# Crystals with the wurtzite structure and their computed lattice parameter a and minimum optical phonon frequency

The values of lattice parameter a and minimum optical phonon frequency below were calculated, not measured. They cover 10 crystals with the wurtzite structure and were obtained with PET-MAD-S 1.6 in UPET.

| crystal | a (Å) | min. optical phonon at Γ (cm⁻¹) |
|---|---|---|
| BN | 2.542 | 462.66 |
| SiC | 3.079 | 261.63 |
| LiF | 3.101 | 152.38 |
| ZnO | 3.233 | 91.45 |
| InN | 3.546 | 87.25 |
| AlAs | 4.008 | 77.03 |
| ZnTe | 4.309 | 45.99 |
| LiBr | 4.144 | 43.42 |
| InSb | 4.606 | 34.46 |
| LiI | 4.527 | 31.10 |

For the minimum optical phonon frequency, LiI marks the low end of the table and BN the high end. Crystals with a higher minimum optical phonon frequency mostly have a smaller lattice parameter a. ZnTe and LiBr go against the tendency. The minimum optical phonon frequency is higher for ZnTe, at 45.99 cm⁻¹ against 43.42 cm⁻¹. Its lattice parameter a is still larger, at 4.309 Å against 4.144 Å.